## Results for point defects in crystals that contain aluminium: outward shift of the neighbours and maximum shift of a host atom

Collected below are the outward shift of the neighbours and maximum shift of a host atom of 10 point defects in crystals that contain aluminium, obtained from PBEsol calculations carried out with GPAW.

| crystal | crystal structure | defect | mean outward shift of neighbours (Å) | max. shift of a host atom (Å) |
|---|---|---|---|---|
| AlP | Imm2 | P-on-Al antisite, −1% biaxial strain in the (110) plane, cell of 32 atoms | 0.002 | 0.1 |
| AlGa2As3 | Imm2 | As-on-Ga antisite, cell of 30 atoms | 0.125 | 0.1 |
| AlGaInAs3 | P3m1 | In-on-Al antisite, cell of 24 atoms | 0.119 | 0.1 |
| Al5As4P | R3m | As-on-Al antisite (site 3 of 5), cell of 40 atoms | 0.124 | 0.1 |
| Al2In2SbAs3 | R3m | In-on-Sb antisite, cell of 32 atoms | −0.027 | 0.2 |
| AlPbS2F | P4/mmm | F vacancy, cell of 29 atoms | 0.202 | 0.2 |
| AlF3 | Cmcm | Al vacancy (site 1 of 2), cell of 23 atoms | −0.048 | 0.3 |
| Al2SeS | – | Se vacancy, sheet, cell of 35 atoms | −0.282 | 0.3 |
| AlGa5As6 | P3m1 | Ga vacancy (site 1 of 5), cell of 47 atoms | −0.269 | 0.4 |
| Al3InO6 | R3 | O vacancy (4-fold site), cell of 39 atoms | −0.055 | 0.5 |

Crystals with a larger maximum shift of a host atom tend to have a smaller outward shift of the neighbours. Counter to this trend, the maximum shift of a host atom of the F vacancy in AlPbS2F (0.2 Å) is larger than that of the P-on-Al antisite in AlP (0.1 Å), and yet the outward shift of the neighbours of the F vacancy in AlPbS2F (0.202 Å) is larger than that of the P-on-Al antisite in AlP (0.002 Å). No crystal in the table exceeds the F vacancy in AlPbS2F in outward shift of the neighbours (0.202 Å), and none falls below the Se vacancy in Al2SeS (−0.282 Å).